Calculated density and volume per atom for crystals of space group Cm that contain tin

For 10 crystals of space group Cm that contain tin, the table gives density and volume per atom. Everything in it was computed with PET-MAD-S 1.6 in UPET. The mean atomic mass isn't a calculated result. It follows directly from the formula.

```
crystal      density (g/cm³)  volume per atom (Å³)  mean atomic mass (u)
SiSn7                    5.3                  33.4                 107.4
Sn2Sb2Te4Se              5.9                  33.3                 118.9
Ge2Sn                    5.4                  27.1                  88.0
GaSn11                   7.1                  26.7                 114.6
Si3Sn2                   4.2                  25.6                  64.3
Ge5Sn                    5.3                  25.0                  80.3
Si4Ge3Sn                 4.1                  22.8                  56.1
Si6Ge3Sn2C               4.2                  21.0                  53.0
Si7GeSn3C3               4.3                  18.1                  47.2
Si3SnC4                  4.4                  11.7                  31.4
```

- SiSn7 has the largest volume per atom in the table (33.4 Å³), and Si3SnC4 has the smallest volume per atom (11.7 Å³).
- As a rule, a higher mean atomic mass goes along with a larger volume per atom in this table, though it doesn't hold for every pair.
- It doesn't hold for Sn2Sb2Te4Se and SiSn7. With 118.9 u against 107.4 u, Sn2Sb2Te4Se has the higher mean atomic mass of the two, yet its volume per atom (33.3 Å³) is smaller than that of SiSn7 (33.4 Å³).
- Split the table by whether the crystals contain carbon: the 3 that do average 16.9 Å³ in volume per atom, the others 27.7 Å³.